I calculated the defect formation energy and maximum shift of a host atom of 8 molybdenum vacancies with PBE+D3(BJ), using VASP, and collected the results in the following table.

| crystal | crystal structure | defect | defect formation energy (eV) | max. shift of a host atom (Å) |
|---|---|---|---|---|
| MoTeSe | P-6m2 | Mo vacancy (next to 6 Te), cell of 23 atoms | 2.93 | 0.11 |
| MoS2 | P6_3/mmc | Mo vacancy, +1.5% biaxial strain in the (0001) plane, cell of 23 atoms | 3.89 | 0.04 |
| TaWMo2Se8 | Pmm2 | Mo vacancy (site 1 of 2), cell of 23 atoms | 4.04 | 0.09 |
| Mo4TeSe7 | Pm | Mo vacancy (site 2 of 4), cell of 23 atoms | 4.64 | 0.37 |
| MoSeS | P-6m2 | Mo vacancy (next to 6 Se), cell of 23 atoms | 5.09 | 0.09 |
| W2Mo2Se7S | P3m1 | Mo vacancy (next to 3 S and 3 Se), cell of 35 atoms | 5.71 | 0.17 |
| W2Mo2Se3S5 | P3m1 | Mo vacancy (site 1 of 2), cell of 35 atoms | 6.78 | 0.10 |
| WMo3S8 | P-6m2 | Mo vacancy (site 1 of 2), cell of 47 atoms | 6.94 | 0.03 |

Across the table, the maximum shift of a host atom did not follow the defect formation energy in any clear way. The Mo vacancy in WMo3S8 came out with the highest defect formation energy, 6.94 eV, and the Mo vacancy in MoTeSe with the lowest defect formation energy, 2.93 eV.

The defects had no charge, and the energies assumed that atoms were exchanged with the pure elements.